# Point defects in crystals that contain selenium: outward shift of the neighbours, maximum gap near the Fermi level and defect formation energy

For 11 point defects in crystals that contain selenium, we collect here the outward shift of the neighbours, maximum gap near the Fermi level and defect formation energy as obtained from LDA calculations carried out in GPAW.

```
crystal     crystal structure                                                      defect  mean outward shift of neighbours (Å)  max. gap near the Fermi level (eV)  defect formation energy (eV)
HfSeS                       –                         Hf vacancy, sheet, cell of 35 atoms                                   0.1                               0.672                          7.78
LiAlSe2                  R-3m                                Al vacancy, cell of 27 atoms                                   0.1                               1.536                          4.58
ZnGa2Se2S2               Cmm2                                Ga vacancy, cell of 27 atoms                                  -0.5                               0.587                          3.86
SiGeSe2S2                  C2                                Si vacancy, cell of 29 atoms                                  -0.5                               0.903                          3.42
Zn2Cd2SeS3               Pmm2         Cd vacancy (next to 2 S and 2 Se), cell of 31 atoms                                  -0.3                               1.202                          3.16
Pt3Se5S                     –  Pt vacancy (next to 2 S and 4 Se), sheet, cell of 26 atoms                                  -0.3                               0.323                          3.05
Al2SeS                  P-6m2                                Se vacancy, cell of 31 atoms                                  -0.2                               0.761                          2.95
SiGe3Se4S4                 P1                  Ge vacancy (site 1 of 3), cell of 35 atoms                                  -0.5                               0.893                          2.59
As2Se3                      –           As vacancy (6-fold site), sheet, cell of 29 atoms                                  -0.1                               0.780                          2.27
GaCuSe2                 I-42d                                Cu vacancy, cell of 31 atoms                                  -0.1                               0.409                          0.48
GaCu2BSe4                 I-4                          Ga-on-B antisite, cell of 32 atoms                                   0.3                               0.960                         -0.90
```

There is no evident connection here between the outward shift of the neighbours and the defect formation energy.

Throughout, the defects are neutral, and the energies assume that atoms are exchanged with the pure elements.